# Transverse speed of sound, mean nearest-neighbour distance and Young's modulus of crystals of three elements

Below are 6 crystals of three elements with their transverse speed of sound, mean nearest-neighbour distance and Young's modulus, all computed at the PET-OMat-S level using UPET 0.3.1.

```
crystal,structure,transverse speed of sound (km/s),mean nearest-neighbour distance (Å),Young's modulus (GPa)
Li2GeTe3,Imm2,1.308,2.65,19.4
Si3Sn4Pb,Pmm2,1.983,2.64,53.1
AlGa3Co4,Im-3m,2.865,2.49,179.7
Co2NiPd,Pmm2,2.794,2.51,198.8
Hf3VO8,Cmmm,3.378,2.15,282.7
HfWO4,P4/nmm,3.458,2.19,333.4
```

The highest Young's modulus in the table belongs to HfWO4 (333.4 GPa), the lowest to Li2GeTe3 (19.4 GPa). As the Young's modulus rises, the transverse speed of sound mostly rises too, though not in every case. Co2NiPd runs against this trend: its Young's modulus is higher than that of AlGa3Co4 (198.8 GPa against 179.7 GPa), yet its transverse speed of sound, at 2.794 km/s, is lower than the 2.865 km/s of AlGa3Co4.